Computed band gap, density, formation energy and mean nearest-neighbour distance of crystals that contain zinc

Below you will find 11 crystals that contain zinc with their band gap, density, formation energy and mean nearest-neighbour distance, all of them computed with PBEsol in VASP.

```
crystal            band gap (eV)  density (g/cm³)  formation energy (eV/atom)  mean nearest-neighbour distance (Å)
Hf2ZnHgO6 (R32)            1.865            9.747                       -2.48                               2.0292
ZnPb3Te4 (R-3m)            0.000            8.155                       -0.29                               3.0896
Mn2ZnCu (P4/mmm)           0.000            7.892                        0.15                               2.5215
TaNbZnO6 (P4_2nm)          2.503            7.022                       -2.54                               1.9914
ZnSnO3 (Pca2_1)            0.648            6.933                       -1.60                               2.0190
ZnSnSe2 (R-3m)             0.000            6.412                       -0.40                               2.7487
ZnCdHg2S4 (Pm)             0.287            6.215                       -0.43                               2.4320
Ti2Zn (I4/mmm)             0.000            5.742                       -0.16                               2.7763
Zn3Se2S (R3)               1.438            5.012                       -0.70                               2.3706
Mg3Zn3Cd2O8 (Cm)           0.601            5.007                       -1.80                               1.9923
ZnSnSe2 (P-4m2)            0.000            4.934                       -0.31                               2.5728
```

For the 4 crystals that contain oxygen, the average band gap is 1.404 eV. For all the others it is 0.246 eV. Crystals with a higher formation energy mostly have a smaller band gap. Zn3Se2S and Mg3Zn3Cd2O8 go against this. The formation energy of Zn3Se2S is higher (-0.70 eV/atom against -1.80 eV/atom), but its band gap is larger than that of Mg3Zn3Cd2O8 (1.438 eV against 0.601 eV). As a rule, PBEsol underestimates band gaps compared with measurements.